# Density and volume per atom for a set of crystals that contain tin

The table lists the density and volume per atom of 8 crystals that contain tin, calculated with r2SCAN in VASP. The column for mean atomic mass is derived from the formula rather than from the calculations.

| crystal | structure | density (g/cm³) | volume per atom (Å³) | mean atomic mass (u) |
|---|---|---|---|---|
| Al2SnPbO6 | R32 | 7.4 | 10.7 | 47.59 |
| Ni4Si3Sn | Pmm2 | 7.2 | 12.7 | 54.72 |
| Ag12SnSb3 | Fmm2 | 9.6 | 19.3 | 111.15 |
| Si5Ge4Sn | R3m | 4.1 | 22.4 | 54.97 |
| ZnSn2Pb3S6 | P4mm | 6.2 | 25.0 | 93.06 |
| Ag2HgSnSe2S2 | Fmm2 | 6.0 | 26.4 | 94.64 |
| BaSn3 | P6_3/mmc | 6.3 | 32.5 | 123.37 |
| ZrSnTe4 | Cmmm | 5.8 | 34.6 | 120.06 |

The largest volume per atom in the table belongs to ZrSnTe4 (34.6 Å³), the smallest to Al2SnPbO6 (10.7 Å³). Crystals with a higher mean atomic mass tend to have a larger volume per atom as well. The trend does not hold everywhere. Compared with ZnSn2Pb3S6, Ag12SnSb3 has a higher mean atomic mass (111.15 u against 93.06 u), but its volume per atom is smaller (19.3 Å³ against 25.0 Å³). With 54.72 u and 54.97 u, Ni4Si3Sn and Si5Ge4Sn are nearly matched in mean atomic mass. In volume per atom, however, they differ clearly: 12.7 Å³ for Ni4Si3Sn and 22.4 Å³ for Si5Ge4Sn.